**Results for films with (110) faces: band gap and ionisation energy**

The following table covers 9 films with (110) faces. It shows their calculated band gap and ionisation energy, obtained with r2SCAN in GPAW. A different method, LDA, was used to relax the structures first.

| crystal | crystal structure | film | band gap (eV) | ionisation energy (eV) |
|---|---|---|---|---|
| Ga3In2N5(110) | – | 8 Å, In at the surface | 0.283 | 4.7 |
| GaAs(110) | Pa-3 | 12.2 Å | 0.478 | 4.8 |
| GaCuSe2(110) | I-42d | 7.8 Å | 1.494 | 5.2 |
| Mg3Cd2O5(110) | – | 8 Å, Cd at the surface | 1.315 | 5.4 |
| MgO(110) | – | 8 Å, Mg at the surface | 3.528 | 5.7 |
| ZnSe(110) | zinc blende | 11.8 Å | 2.442 | 5.9 |
| GaN(110) | – | 8 Å, Ga at the surface | 2.111 | 6.0 |
| Ta2O5(110) | Cmmm | 11.0 Å | 2.887 | 6.8 |
| SiO2(110) | rutile | 14.7 Å | 4.766 | 8.2 |

SiO2(110) has the highest ionisation energy in the table, 8.2 eV. At the other end, Ga3In2N5(110) has the lowest ionisation energy, 4.7 eV. The band gap and the ionisation energy tend to move together. A crystal with a larger band gap usually has a higher ionisation energy as well. Not every pair fits. Compare MgO(110) (band gap 3.528 eV, ionisation energy 5.7 eV) with GaN(110) (band gap 2.111 eV, ionisation energy 6.0 eV). The band gap is larger for MgO(110), and yet the ionisation energy is lower. Of the crystals in the table, 4 contain gallium. These have a mean ionisation energy of 5.2 eV. The other crystals have a mean of 6.4 eV.